Calculated density of states near the Fermi level, volume per atom and density of crystals of three elements

Below are calculated values of the density of states near the Fermi level, volume per atom and density for 10 crystals of three elements. The method is r2SCAN, and the program is VASP 6.6.1. The mean atomic mass follows directly from the formula. No calculation is needed for it.

| crystal | structure | mean atomic mass (u) | DOS within 0.2 eV of the Fermi level (states/eV per atom) | volume per atom (Å³) | density (g/cm³) |
|---|---|---|---|---|---|
| GeSnPb | Imm2 | 132.85 | 0.119 | 33.02 | 6.68 |
| MgHf2Nb | Pmm2 | 118.55 | 0.914 | 20.94 | 9.40 |
| Al3Pd4Sn | R3 | 78.17 | 0.193 | 15.42 | 8.42 |
| V2SeS | Imm2 | 53.23 | 0.815 | 14.32 | 6.17 |
| Al6CoNi | P-6m2 | 34.94 | 0.302 | 13.88 | 4.18 |
| SrMn3O4 | P4/mmm | 39.55 | 0.248 | 13.70 | 4.80 |
| ZnRu2Ge | P4/mmm | 85.04 | 0.975 | 13.51 | 10.45 |
| VNiP | half-Heusler | 46.87 | 0.649 | 13.30 | 5.85 |
| Hf4TiC5 | Immm | 82.19 | 0.121 | 12.03 | 11.35 |
| AlRe2B2 | Cmmm | 84.20 | 0.274 | 10.60 | 13.19 |

The density of AlRe2B2 is 13.19 g/cm³, the highest in the table. The density of Al6CoNi is 4.18 g/cm³, the lowest. Crystals with a higher mean atomic mass mostly have a higher density as well. There are exceptions. Compare GeSnPb with Hf4TiC5. The mean atomic mass is higher for GeSnPb (132.85 u) than for Hf4TiC5 (82.19 u). Still, the density of GeSnPb is lower, at 6.68 g/cm³ against 11.35 g/cm³. The atoms of GeSnPb occupy more space than those of Hf4TiC5, at 33.02 Å³ against 12.03 Å³ per atom. This outweighs their greater mass. So GeSnPb is the less dense crystal.